Table 1 gives calculated values of volume per atom and band gap on the k-point mesh for 10 crystals that contain fluorine. The calculations used PBE+U and were run in VASP. A gap below 0.1 eV counts as zero. Mean atomic masses are fixed by the composition. They do not depend on the calculations.

| crystal | structure | volume per atom (Å³) | gap on the k-point mesh (eV) | mean atomic mass (u) |
|---|---|---|---|---|
| CsNiPtF5 | Imma | 17.05 | 0.9 | 60 |
| Rb3GdF6 | Fm-3m | 23.52 | 5.5 | 53 |
| Cs3V2F9 | P6_3/mmc | 19.96 | 2.3 | 48 |
| YTlNi2F8 | I422 | 15.15 | 3.6 | 47 |
| Cs2Cr3AgF12 | R-3m | 17.25 | 1.7 | 42 |
| Rb3Fe2F9 | P6_3/mmc | 17.47 | 4.0 | 39 |
| VAgO2F2 | P2_1/m | 14.03 | 1.4 | 38 |
| Mn4Sn2O9F2 | C2/m | 11.88 | 0.0 | 38 |
| LiCoCu2F7 | C2/c | 12.15 | 0.4 | 30 |
| NaBe3NiF9 | P-6c2 | 12.36 | 6.3 | 20 |

- Where the mean atomic mass is higher, the volume per atom is usually larger as well.
- A counterexample is found in CsNiPtF5 and Cs3V2F9. With 60 u against 48 u, CsNiPtF5 has the higher mean atomic mass. With 17.05 Å³ against 19.96 Å³, its volume per atom is still smaller than that of Cs3V2F9.
- At 23.52 Å³, the volume per atom of Rb3GdF6 is the largest in the set. At 11.88 Å³, that of Mn4Sn2O9F2 is the smallest.